The following 11 crystals of four elements were calculated with PBEsol. The program was VASP. The table shows their electronic permittivity, elastic constant C11, formation energy and longitudinal speed of sound.

```
crystal	structure	electronic relative permittivity	C11 (GPa)	formation energy (eV/atom)	longitudinal speed of sound (km/s)
AlInCdSe4	I-4	7.34	47.25	-0.6546	3.36
Y3Al2InN6	P31m	6.69	200.78	-1.1880	6.28
Li2MoGeO6	R-3	6.18	304.96	-2.0132	7.93
K2TaNbO6	Fm-3m	5.99	434.83	-2.7011	7.86
AlGaCu2O4	P-3m1	5.79	267.96	-1.7727	6.84
Na2CuPS4	I-4	5.66	69.80	-0.6977	4.24
Ba2ZrPbO6	Fm-3m	5.19	263.28	-2.6018	5.80
MgBeCdS3	P3m1	5.18	89.46	-0.9302	5.28
Sr2ZrPbO6	Fm-3m	4.81	280.69	-2.5477	6.08
Hf2SiGeO8	I-4	4.51	442.59	-3.0028	6.85
Mg3ZnGe2O8	P-3m1	3.44	165.27	-2.1607	6.46
```

The elastic constant C11 reaches its maximum for Hf2SiGeO8 and its minimum for AlInCdSe4. The two values are 442.59 GPa and 47.25 GPa. The longitudinal speed of sound and the elastic constant C11 tend to rise together. Where the longitudinal speed of sound is higher, the elastic constant C11 is mostly higher too. Compare Li2MoGeO6 and Hf2SiGeO8. The longitudinal speed of sound of Li2MoGeO6 is higher, at 7.93 km/s against 6.85 km/s. Yet its elastic constant C11 is lower: 304.96 GPa against 442.59 GPa. A similar longitudinal speed of sound does not imply a similar elastic constant C11. For AlGaCu2O4 the values are 6.84 km/s and 267.96 GPa. For Hf2SiGeO8 they are 6.85 km/s and 442.59 GPa. On average, the elastic constant C11 is 308.51 GPa for the 7 crystals that contain oxygen, and 101.82 GPa for the rest.